# Calculated distance to the site's neighbours and change in volume per atom of point defects in crystals that contain titanium

The table lists the distance to the site's neighbours and change in volume per atom of 15 point defects in crystals that contain titanium, calculated with PBEsol in VASP.

| crystal | crystal structure | defect | mean distance to neighbours (Å) | change in volume (%) |
|---|---|---|---|---|
| ZrHfTiN3 | P3m1 | 8.33% S | 2.43 | 4.0 |
| Zr2Ti3N5 | R-3m | 6.67% P | 2.40 | 3.8 |
| TiTaC2 | R-3m | 7.14% S | 2.38 | 3.2 |
| Ti4Si3Ge | P2/m | 25% Ta | 2.79 | 2.0 |
| HfTi2N3 | I4/mmm | 10% Zr | 2.23 | 1.6 |
| Hf3Ti5Si8 | Pm | 12.5% Al | 2.65 | 1.6 |
| ZrHf2TiSi4 | Pm | 12.5% Y, +4.5% biaxial strain in the (001) plane | 2.80 | 1.0 |
| TiCoSb | half-Heusler | Pb-doped, cell of 24 atoms | 2.58 | 0.9 |
| Li2TiGeO5 | P4/nmm | Al-doped, cell of 36 atoms | 1.76 | 0.3 |
| TiAl4Mo | Amm2 | 16.7% W, −1% biaxial strain in the (010) plane | 2.79 | 0.2 |
| Ti5TaAl2C4 | P3m1 | 12.5% Zn | 2.96 | 0.0 |
| Sr2TiTaO6 | I4/m | Nb-doped, cell of 40 atoms | 2.01 | -0.1 |
| ZrTiPb2O6 | P4mm | Al-doped, cell of 30 atoms | 1.82 | -0.3 |
| Ti4AlN3 | P6_3/mmc | 16.7% Ge | 2.87 | -0.4 |
| Mg2TiGeO6 | R3 | Al-doped, cell of 40 atoms | 1.93 | -0.7 |

The distance to the site's neighbours is largest for Ti5TaAl2C4 with 12.5% Zn, at 2.96 Å, and smallest for Al-doped Li2TiGeO5, at 1.76 Å. Among the crystals listed, the distance to the site's neighbours gives no clear indication of the change in volume per atom. The 4 crystals in the table that contain oxygen differ in mean distance to the site's neighbours from the others: 1.88 Å compared with 2.63 Å.